### Films with (100) faces: surface energy and minimum direct gap

The table below lists surface energy and minimum direct gap for 14 films with (100) faces. All values were calculated with r2SCAN in the unnamed plane-wave code.

| crystal | crystal structure | film | surface energy (J/m²) | minimum direct gap (eV) |
|---|---|---|---|---|
| SrCl2(100) | Pnnm | 9.9 Å | 0.293 | 5.76 |
| AlGaO3(100) | C2/m | 17.9 Å | 0.633 | 4.18 |
| TeO2(100) | P4_12_12 | 7.3 Å | 0.435 | 3.54 |
| GeO2(100) | rutile | 4.4 Å | 1.141 | 3.51 |
| MgTaNbO6(100) | P-42_1m | 7.1 Å | 1.188 | 3.26 |
| Cd3SeS2(100) | Imm2 | 4.2 Å | 0.360 | 2.42 |
| AlGa2As3(100) | Imm2 | 4.0 Å | 0.610 | 2.21 |
| MgCdHg3S5(100) | Imm2 | 4.1 Å | 0.303 | 1.85 |
| ZnP2(100) | Pna2_1 | 18.4 Å | 0.614 | 1.83 |
| AlGaTeO6(100) | P-42_1m | 6.9 Å | 1.528 | 1.81 |
| LaHS(100) | P4/nmm | 8.1 Å | 0.991 | 1.66 |
| CaPbH4(100) | Pmn2_1 | 9.0 Å | 0.267 | 1.49 |
| LaAgSO(100) | P4/nmm | 12.3 Å | 0.963 | 1.45 |
| GaIn4Sb5(100) | I-4m2 | 7.0 Å | 0.495 | 0.49 |

Surface energy and minimum direct gap don't seem to be related here in any clear way. AlGaTeO6(100) comes out with the highest surface energy, 1.528 J/m². At the other end is CaPbH4(100), with 0.267 J/m².